**Calculated transverse speed of sound, minimum optical phonon frequency, elastic constant C12 and refractive index of crystals that contain strontium**

The table below lists the transverse speed of sound, minimum optical phonon frequency, elastic constant C12 and refractive index of 9 crystals that contain strontium, calculated with PBEsol in VASP.

```json
[
  {"crystal": "SrCrO4", "structure": "I4_1/amd", "transverse speed of sound (km/s)": 2.40, "min. optical phonon at Γ (cm⁻¹)": 62.4, "C12 (GPa)": 17, "long-wavelength refractive index": 1.8},
  {"crystal": "Sr2AsBr", "structure": "R-3m", "transverse speed of sound (km/s)": 2.09, "min. optical phonon at Γ (cm⁻¹)": 66.9, "C12 (GPa)": 19, "long-wavelength refractive index": 2.5},
  {"crystal": "SrMg2Sb2", "structure": "P-3m1", "transverse speed of sound (km/s)": 2.52, "min. optical phonon at Γ (cm⁻¹)": 74.7, "C12 (GPa)": 26, "long-wavelength refractive index": 3.2},
  {"crystal": "SrPH", "structure": "R3m", "transverse speed of sound (km/s)": 2.75, "min. optical phonon at Γ (cm⁻¹)": 162.9, "C12 (GPa)": 28, "long-wavelength refractive index": 2.7},
  {"crystal": "Sr2Cu2SeSF2", "structure": "P4mm", "transverse speed of sound (km/s)": 2.52, "min. optical phonon at Γ (cm⁻¹)": 67.1, "C12 (GPa)": 33, "long-wavelength refractive index": 2.4},
  {"crystal": "SrCu2O2", "structure": "I4_1/amd", "transverse speed of sound (km/s)": 2.25, "min. optical phonon at Γ (cm⁻¹)": 52.0, "C12 (GPa)": 39, "long-wavelength refractive index": 2.5},
  {"crystal": "SrSe2", "structure": "I4/mcm", "transverse speed of sound (km/s)": 2.27, "min. optical phonon at Γ (cm⁻¹)": -34.1, "C12 (GPa)": 49, "long-wavelength refractive index": 2.8},
  {"crystal": "Sr2MgSO6", "structure": "Fm-3m", "transverse speed of sound (km/s)": 4.48, "min. optical phonon at Γ (cm⁻¹)": 137.9, "C12 (GPa)": 99, "long-wavelength refractive index": 1.9},
  {"crystal": "SrSb2O6", "structure": "P-31m", "transverse speed of sound (km/s)": 2.97, "min. optical phonon at Γ (cm⁻¹)": 125.1, "C12 (GPa)": 107, "long-wavelength refractive index": 1.9}
]
```

As a rule, though with some exceptions, the crystals with the higher minimum optical phonon frequencies also have the higher transverse speeds of sound. Sr2AsBr goes against this trend. Its minimum optical phonon frequency is higher than that of SrSe2, 66.9 cm⁻¹ against -34.1 cm⁻¹. Yet its transverse speed of sound is lower, 2.09 km/s against 2.27 km/s. Sr2MgSO6 shows the highest transverse speed of sound in the table (4.48 km/s), while the lowest belongs to Sr2AsBr (2.09 km/s). Following the usual convention, an imaginary phonon frequency is reported here with a negative sign. A structure with such a frequency is not stable in the form used for the calculation.